The volume per atom, formation energy and density in this table belong to 14 crystals of space group I4/mmm and result from calculations with PET-OMat-S in UPET. The formula alone fixes the mean atomic mass, so this column does not come from the calculations.

```
crystal      volume per atom (Å³)  mean atomic mass (u)  formation energy (eV/atom)  density (g/cm³)
Ru2W                        15.16                128.66                        0.28           14.097
Ni2Cu2Rh                    11.94                 69.48                        0.09            9.662
HfV2Co2                     14.62                 79.65                        0.06            9.045
Mn2FeCoNi12                 11.11                 58.06                       -0.08            8.675
LaPd2Ge2                    19.86                 99.40                       -0.86            8.310
CeCu2Ge2                    17.61                 82.49                       -0.50            7.779
Zr2AlN3                     11.16                 41.91                       -1.47            6.234
BaCo2P2                     18.03                 63.43                       -0.85            5.841
Sn4PbS5                     25.44                 84.23                       -0.45            5.499
NaAg2BN2                    14.69                 46.26                        0.09            5.229
Y2Sc3N5                     12.91                 38.27                       -1.84            4.922
CaCu2P2                     15.70                 45.82                       -0.59            4.846
Li3AuCl4                    19.12                 44.95                       -1.44            3.904
CrBe12                       8.18                 12.32                       -0.08            2.501
```

Of all entries, Ru2W shows the highest density (14.097 g/cm³) and CrBe12 the lowest (2.501 g/cm³). In general, a higher mean atomic mass goes with a higher density in this table. The tendency breaks for Sn4PbS5 and Mn2FeCoNi12. With 84.23 u against 58.06 u, the mean atomic mass of Sn4PbS5 is higher, yet its density (5.499 g/cm³) is lower than that of Mn2FeCoNi12 (8.675 g/cm³). The larger volume per atom of Sn4PbS5 explains why it is less dense than Mn2FeCoNi12 despite its heavier atoms. Each atom of Sn4PbS5 occupies 25.44 Å³, compared with 11.11 Å³ in Mn2FeCoNi12.